# Elastic constant C12, maximum zone-centre phonon frequency without LO shift and elastic constant C11 of crystals of space group P-62m

The table below lists elastic constant C12, maximum zone-centre phonon frequency without LO shift and elastic constant C11 for 10 crystals of space group P-62m. All values were calculated with PBEsol in the unnamed plane-wave code.

| crystal | C12 (GPa) | max. phonon at Γ, no LO shift (cm⁻¹) | C11 (GPa) |
|---|---|---|---|
| Cs5AgTe3 | 15 | 132 | 18 |
| Rb5AgTe3 | 17 | 137 | 21 |
| K5AgTe3 | 19 | 146 | 23 |
| ThRb2F6 | 35 | 439 | 68 |
| ZrHfSn | 87 | 222 | 201 |
| Ti3In3Ir2 | 122 | 271 | 256 |
| TiNbGe | 114 | 346 | 278 |
| HfTiSi | 80 | 444 | 282 |
| TiTaGe | 119 | 352 | 290 |
| Ta2VN3 | 234 | 714 | 547 |

Among these crystals, Ta2VN3 has the highest maximum zone-centre phonon frequency without LO shift (714 cm⁻¹) and Cs5AgTe3 the lowest (132 cm⁻¹). As a general tendency, the maximum zone-centre phonon frequency without LO shift is higher in crystals whose elastic constant C11 is higher. For Ti3In3Ir2 and ThRb2F6 the pattern is reversed: Ti3In3Ir2 leads in elastic constant C11 (256 GPa against 68 GPa), yet its maximum zone-centre phonon frequency without LO shift is lower (271 cm⁻¹ against 439 cm⁻¹). In the series K5AgTe3 146 cm⁻¹, Rb5AgTe3 137 cm⁻¹, Cs5AgTe3 132 cm⁻¹, only one element changes, moving down its group, and the maximum zone-centre phonon frequency without LO shift decreases every time. On average, the maximum zone-centre phonon frequency without LO shift is 138 cm⁻¹ for the 3 crystals that contain silver and 398 cm⁻¹ for the others.